## Table of mean nearest-neighbour distance, minimum optical phonon frequency, density and maximum zone-centre phonon frequency without LO shift, crystals that contain calcium

Calculated values (PET-OMat-S, UPET) of the mean nearest-neighbour distance, minimum optical phonon frequency, density and maximum zone-centre phonon frequency without LO shift are tabulated for 10 crystals that contain calcium.

```
crystal,structure,mean nearest-neighbour distance (Å),min. optical phonon at Γ (cm⁻¹),density (g/cm³),"max. phonon at Γ, no LO shift (cm⁻¹)"
CaSi6N8,Imm2,1.77,-65,2.956,1074
CaGeN2,R-3m,1.90,95,3.228,931
CaMgH4,P2_1/m,2.02,96,1.769,1390
Ca2NbFeO6,Amm2,2.04,-39,4.208,752
CaFe2P2,I4/mmm,2.37,193,4.913,413
CaMnCo10,P6/mmm,2.47,48,7.189,342
Ca3BiN,Pm-3m,2.66,99,4.789,286
CaAl2SiPb,P3m1,2.68,55,4.428,330
CaYAl8,Cmmm,2.72,61,2.771,401
CaSn2Sb2,P-3m1,3.14,53,5.384,115
```

The minimum optical phonon frequency ranges from -65 cm⁻¹ for CaSi6N8 to 193 cm⁻¹ for CaFe2P2. The mean nearest-neighbour distance is of no clear help in judging the minimum optical phonon frequency for these crystals. A clear difference in the minimum optical phonon frequency (96 cm⁻¹ against -39 cm⁻¹) is found between CaMgH4 and Ca2NbFeO6, despite almost equal mean nearest-neighbour distances (2.02 Å against 2.04 Å).

A negative value in the phonon frequency table is to be read as an imaginary frequency. This means the structure is not stable as given.